Calculated Grüneisen parameter, heat capacity at 300 K, estimated Vickers hardness and linear thermal expansion coefficient at 300 K for crystals with the zinc-blende structure

Each of the 6 crystals with the zinc-blende structure in this table has its Grüneisen parameter, heat capacity at 300 K, estimated Vickers hardness and linear thermal expansion coefficient at 300 K given, calculated with LDA in VASP.

\begin{tabular}{lrrrr}
\hline
crystal & Grüneisen parameter at 300 K & isobaric heat capacity at 300 K (J/(K·mol of atoms)) & estimated Vickers hardness (GPa) & linear thermal expansion at 300 K (×10⁻⁶/K) \\
\hline
GaAs & 0.74 & 23.26 & 6.9 & 5.78 \\
AlSb & 0.49 & 22.76 & 4.5 & 3.78 \\
InP & 0.58 & 22.56 & 5.1 & 4.09 \\
AlAs & 0.52 & 22.03 & 6.2 & 3.75 \\
GaP & 0.69 & 21.75 & 8.4 & 4.68 \\
SiGe & 0.60 & 21.52 & 8.7 & 4.02 \\
\hline
\end{tabular}

Crystals with a higher estimated Vickers hardness mostly have a larger Grüneisen parameter too. Compare SiGe and GaAs. The estimated Vickers hardness of SiGe is higher, 8.7 GPa against 6.9 GPa, but its Grüneisen parameter is smaller: 0.60 against 0.74. The estimated Vickers hardness ranges from 4.5 GPa for AlSb up to 8.7 GPa for SiGe.